Results for sheets that contain selenium, band gap, layer spacing and mean nearest-neighbour distance

The table lists band gap, layer spacing and mean nearest-neighbour distance for 13 sheets that contain selenium, all calculated with PBE+D4 in CP2K 2026.2.

```
crystal                          form  band gap (eV)  layer spacing (Å)  mean nearest-neighbour distance (Å)
GaSe                         2 layers          1.472               7.94                               2.4632
Ga2TeSe                      3 layers          0.852               8.13                               2.5070
InSe          turned 180°, Se over Se          1.203               9.11                               2.6677
GaSbTeSe2                    2 layers          0.000               9.56                               2.7711
InSbSe3                      2 layers          0.459               9.28                               2.7787
Bi2Se3        turned 180°, Se over Se          0.710              10.58                               2.9105
Bi2Sb2Te3Se3                 2 layers          0.287               9.90                               2.9287
Bi4Te2Se3S                   2 layers          0.416               9.76                               2.9378
Bi2TeSe2                     2 layers          0.536               9.81                               2.9442
Bi2SbAsTe5Se                 2 layers          0.357               9.95                               2.9598
Sb2Te2Se                     2 layers          0.458              10.13                               2.9702
BiSbTe2Se                    2 layers          0.460               9.93                               3.0112
Bi2Te2Se                     2 layers          0.546              10.02                               3.0560
```

As a rule, though with exceptions, the layer spacing is larger in crystals whose mean nearest-neighbour distance is larger. Compared with Bi2Se3, BiSbTe2Se has a larger mean nearest-neighbour distance, 3.0112 Å against 2.9105 Å, and nevertheless a smaller layer spacing, 9.93 Å against 10.58 Å.

The largest layer spacing in the table belongs to Bi2Se3 (10.58 Å), the smallest layer spacing to GaSe (7.94 Å). Among the 3 crystals that contain gallium, the mean layer spacing comes to 8.54 Å, while the others have a mean of 9.85 Å.